Crystals of two elements: calculated product of resistivity and mean free path and Fermi velocity

We calculated the product of resistivity and mean free path and Fermi velocity for 8 crystals of two elements and collected the results in the table below. The method was PBEsol, and the program was VASP.

| crystal | structure | resistivity × mean free path (×10⁻¹⁶ Ω m²) | mean Fermi velocity (×10⁵ m/s) |
|---|---|---|---|
| Ru3Si | Fm-3m | 7.3 | 2.4 |
| AgPt3 | I4/mmm | 7.2 | 2.8 |
| Co2P | antifluorite | 8.1 | 5.0 |
| Ta2Mo | I4/mmm | 6.5 | 5.1 |
| NbPd2 | Immm | 8.2 | 5.6 |
| Cu2Pd | P-3m1 | 7.9 | 7.2 |
| BaBi3 | Cu3Au type | 13.0 | 8.3 |
| InCu2 | P6/mmm | 10.6 | 11.1 |

Next we compared the Fermi velocity with the product of resistivity and mean free path. Crystals with a higher Fermi velocity mostly had a larger product of resistivity and mean free path as well, though not in every case. Not all crystals followed this. Compared with Ru3Si, Ta2Mo had a higher Fermi velocity, 5.1 ×10⁵ m/s against 2.4 ×10⁵ m/s, and still a smaller product of resistivity and mean free path, 6.5 ×10⁻¹⁶ Ω m² against 7.3 ×10⁻¹⁶ Ω m². Of all the crystals, InCu2 had the highest Fermi velocity (11.1 ×10⁵ m/s), while Ru3Si had the lowest (2.4 ×10⁵ m/s).